In this section I turn to 7 crystals of space group R-3m that contain arsenic. Their mean nearest-neighbour distance and formation energy, as listed below, come from calculations with r2SCAN that I carried out in VASP. The column of mean atomic masses stands apart from the others: its values follow from the composition alone.

| crystal | mean nearest-neighbour distance (Å) | mean atomic mass (u) | formation energy (eV/atom) |
|---|---|---|---|
| AgAsSe2 | 2.7526 | 85 | −0.09 |
| Na3Ag3As2 | 2.7762 | 68 | −0.36 |
| Rb3Ag3As2 | 2.9516 | 91 | −0.44 |
| K3Ag3As2 | 2.8990 | 74 | −0.45 |
| Mg6SbAs3 | 2.6765 | 49 | −0.55 |
| LiAsSe2 | 2.7199 | 60 | −0.58 |
| Ca3As2O8 | 1.8299 | 31 | −2.50 |

Of the crystals in the table, Rb3Ag3As2 has the largest mean nearest-neighbour distance, 2.9516 Å, and Ca3As2O8 the smallest, 1.8299 Å. On the whole, crystals with a higher mean atomic mass also have a larger mean nearest-neighbour distance, although the rule is not without exceptions. I note an exception in AgAsSe2 and Na3Ag3As2. Although AgAsSe2 has a higher mean atomic mass (85 u) than Na3Ag3As2 (68 u), its mean nearest-neighbour distance of 2.7526 Å is smaller than the 2.7762 Å found for Na3Ag3As2.